The volume per atom and density of crystals of space group P4mm

The table lists the volume per atom and density of 13 crystals of space group P4mm. The values were calculated with PBE in the unnamed code. The column for mean atomic mass is taken from the formula of each crystal. It is not a calculated result.

| crystal | volume per atom (Å³) | density (g/cm³) | mean atomic mass (u) |
|---|---|---|---|
| LaTe4 | 36.97 | 5.8 | 130 |
| Ca2Ta3O | 23.34 | 7.6 | 107 |
| Sn4AsSe | 27.13 | 6.4 | 105 |
| Al2Pt | 16.76 | 8.2 | 83 |
| K2AlRu4 | 22.64 | 5.3 | 73 |
| Y2SiSe | 23.56 | 5.0 | 71 |
| ZrGa2S2 | 22.53 | 4.3 | 59 |
| AlFe3B | 13.01 | 5.2 | 41 |
| ScAl2P3 | 18.80 | 2.8 | 32 |
| BP2 | 12.86 | 3.1 | 24 |
| Be3S5 | 22.40 | 1.7 | 23 |
| Si4B5F | 16.30 | 1.9 | 19 |
| KNaBe3 | 19.13 | 1.5 | 18 |

Among these crystals, the volume per atom is largest for LaTe4 and smallest for BP2. The values are 36.97 Å³ and 12.86 Å³. Most crystals with a higher mean atomic mass also show a larger volume per atom. AlFe3B and KNaBe3 are an exception. AlFe3B has the higher mean atomic mass (41 u against 18 u). Yet its volume per atom is smaller, at 13.01 Å³ against 19.13 Å³. The mean volume per atom is 14.06 Å³ for the 3 crystals that contain boron. It is 23.33 Å³ for the rest.